The elastic constant C33, maximum zone-centre phonon frequency without LO shift and bulk modulus below were calculated for 14 crystals that contain antimony with PET-OMat-S, using UPET 0.3.1.

```
crystal,structure,C33 (GPa),"max. phonon at Γ, no LO shift (cm⁻¹)",bulk modulus (GPa)
B3SbAsP,P3m1,298,760.5,121.61
In2BSb2As,I-4m2,85,459.4,53.83
Al2In4Sb3P3,P3m1,101,418.1,49.48
In4SbP3,P3m1,99,301.5,49.33
AlIn2SbP2,I4mm,83,297.1,56.13
AlGa4Sb5,I-4,75,294.5,46.69
In6SbAs4P,P3m1,90,289.6,46.48
CoSnSb2,R3m,62,227.3,48.40
NbMnSb2,P-3m1,144,214.1,87.19
Ga3InSb4,R3m,84,206.2,39.57
Y2Pt2BiSb,R3m,160,190.1,94.08
Mn3Au2PtSb3,P3m1,124,174.4,87.62
NaHgSb,P4/nmm,38,145.2,22.95
NaCdSb,P4/nmm,39,139.1,24.77
```

Elastic constant C33 ranges from 38 GPa for NaHgSb to 298 GPa for B3SbAsP. As elastic constant C33 rises, bulk modulus mostly rises too. In4SbP3 and AlIn2SbP2 break the pattern. The elastic constant C33 of In4SbP3 is higher (99 GPa against 83 GPa), but its bulk modulus is lower (49.33 GPa against 56.13 GPa). Mean elastic constant C33: 158 GPa for the 3 crystals that contain arsenic, 92 GPa for the rest.